Crystals that contain cadmium: Poisson's ratio, mean nearest-neighbour distance and transverse speed of sound

Using the unnamed code with r2SCAN, we calculated the Poisson's ratio, mean nearest-neighbour distance and transverse speed of sound for 9 crystals that contain cadmium. The table shows what came out.

```
crystal	structure	Poisson's ratio	mean nearest-neighbour distance (Å)	transverse speed of sound (km/s)
CdHg2Se3	P3m1	0.38	2.67	1.4
MgCdTe2	P-3m1	0.39	3.00	1.4
CdO	zinc blende	0.43	2.20	1.5
CdCu2SnTe4	Aem2	0.34	2.62	1.7
Cd5PbS6	C2/m	0.30	2.69	2.3
ZnCdO2	R-3m	0.35	2.21	2.7
CdP4	P2_1/c	0.28	2.28	2.9
Zn3CdO4	Pm-3m	0.33	2.20	3.0
Y3CdN	Pm-3m	0.20	2.61	3.3
```

Crystals with a higher transverse speed of sound mostly have a lower Poisson's ratio. CdO and CdHg2Se3 go against this. Although CdO has the higher transverse speed of sound of the two, 1.5 km/s against 1.4 km/s, its Poisson's ratio is higher, 0.43 against 0.38.